Computed minimum optical phonon frequency, mean nearest-neighbour distance and maximum zone-centre phonon frequency without LO shift for crystals of space group R3m

For 8 crystals of space group R3m, the minimum optical phonon frequency, mean nearest-neighbour distance and maximum zone-centre phonon frequency without LO shift were calculated with GFN1-xTB using tblite 0.8.0, and the results are given in the following table.

```
crystal      min. optical phonon at Γ (cm⁻¹)  mean nearest-neighbour distance (Å)  max. phonon at Γ, no LO shift (cm⁻¹)
Si4SnC5                                 87.5                               1.9336                                876.34
Al4GaAsP4                               48.9                               2.3985                                424.12
Al4Ga3As3P4                             35.4                               2.4073                                413.88
Al3GaInP5                               44.7                               2.4210                                405.55
NbMoS4                                  19.7                               2.4468                                393.02
Al2In3P5                                34.7                               2.4841                                390.31
Al2In2SbAs3                            -37.0                               2.5010                                322.67
Ga5In2As7                               19.2                               2.4814                                260.88
```

The mean nearest-neighbour distance and the maximum zone-centre phonon frequency without LO shift generally moved in opposite directions: a larger mean nearest-neighbour distance mostly went with a lower maximum zone-centre phonon frequency without LO shift. Compared with Ga5In2As7, Al2In3P5 had a larger mean nearest-neighbour distance, 2.4841 Å against 2.4814 Å, and yet a higher maximum zone-centre phonon frequency without LO shift, 390.31 cm⁻¹ against 260.88 cm⁻¹, contrary to the tendency. The largest mean nearest-neighbour distance in the table was that of Al2In2SbAs3 (2.5010 Å), and the smallest was that of Si4SnC5 (1.9336 Å). In the table of phonon frequencies, a negative value stood for an imaginary frequency, which meant that the structure was not stable in this form. Calculations of this type could not tell whether each of the crystals was possible to make, and a number of them existed only on paper.